The calculations used PET-MAD-S 1.6 in UPET 0.3.1 and cover 14 crystals that contain calcium. For each, the table gives the volume per atom, formation energy, density and maximum zone-centre phonon frequency without LO shift. Whether all of these crystals can be made is not settled by such calculations. Some of them exist only on paper.

| crystal | structure | volume per atom (Å³) | formation energy (eV/atom) | density (g/cm³) | max. phonon at Γ, no LO shift (cm⁻¹) |
|---|---|---|---|---|---|
| SrCaBi | Imm2 | 36.19 | −0.92 | 5.15 | 175 |
| CaMgNCl | I-4m2 | 17.09 | −1.37 | 2.77 | 605 |
| CaCl2 | fluorite | 25.07 | −2.71 | 2.45 | 200 |
| CaCuAs | P-62m | 18.89 | −0.85 | 5.23 | 285 |
| Ca4ZnBi | P4mm | 32.10 | −0.48 | 3.75 | 221 |
| Ca5Br8Cl2 | P4/n | 27.62 | −2.46 | 3.65 | 230 |
| CaSbBr | Fdd2 | 31.67 | −1.00 | 4.22 | 219 |
| CaZn2BiP | Pmmm | 23.36 | −0.46 | 5.84 | 291 |
| Ca2MgZnPd | Imm2 | 23.80 | −0.45 | 3.86 | 243 |
| Ca3GeSe4 | Pm-3m | 25.51 | −1.77 | 4.14 | 200 |
| CaPb2P2 | P-3m1 | 27.83 | −0.62 | 6.16 | 281 |
| CaPbF4 | P2_1/m | 14.32 | −3.39 | 6.25 | 373 |
| Ca2SbF | R-3m | 24.86 | −1.97 | 3.69 | 225 |
| Ca3Ag3BiP2 | P-6 | 21.99 | −0.76 | 6.00 | 236 |

There is a tendency for the maximum zone-centre phonon frequency without LO shift to be lower where the volume per atom is larger. The tendency does not hold for CaPb2P2 and Ca2SbF. Although CaPb2P2 has a larger volume per atom, 27.83 Å³ compared with 24.86 Å³, its maximum zone-centre phonon frequency without LO shift of 281 cm⁻¹ is higher than the 225 cm⁻¹ of Ca2SbF. Ca4ZnBi and CaCl2 likewise run against the tendency. With 32.10 Å³, Ca4ZnBi has a larger volume per atom than CaCl2, which has 25.07 Å³. Nevertheless, the maximum zone-centre phonon frequency without LO shift of Ca4ZnBi is higher: 221 cm⁻¹ versus 200 cm⁻¹.